We consider 10 crystals of space group R-3. Their band gaps, given in the table, are results of LDA calculations carried out in FLEUR MaX-R8.1. It should be mentioned that the crystal structures had been relaxed with PBEsol before these values were calculated. The column of mean atomic masses is derived from the formulas and not from the calculations.

| crystal | mean atomic mass (u) | band gap (eV) |
|---|---|---|
| La2TiPbO6 | 62.9 | 2.02 |
| Na8HfO6 | 30.6 | 2.55 |
| Sc2O3 | 27.6 | 4.04 |
| MgSnO3 | 38.2 | 2.68 |
| MgGeO3 | 29.0 | 3.88 |
| TiMnO3 | 30.2 | 0.96 |
| MgSiO3 | 20.1 | 6.02 |
| La2PtSnO6 | 68.8 | 0.00 |
| MgTiO3 | 24.0 | 3.56 |
| Sr2TaBiO6 | 66.1 | 2.32 |

A general tendency may be observed here: the larger the band gap, the lower, as a rule, the mean atomic mass. One exception is MgSnO3. Its band gap of 2.68 eV exceeds the 0.96 eV of TiMnO3, while its mean atomic mass, at 38.2 u, is higher than that of TiMnO3, at 30.2 u. Of the crystals in the table, MgSiO3 has the largest band gap, at 6.02 eV, and La2PtSnO6 the smallest, at 0.00 eV. The series MgSiO3 6.02 eV, MgGeO3 3.88 eV, MgSnO3 2.68 eV differs only in one element, taken from successive rows of the same group. Along it, the band gap decreases throughout. Averaged over the 4 crystals that contain magnesium, the band gap is 4.04 eV. For the remaining crystals the mean is 1.98 eV.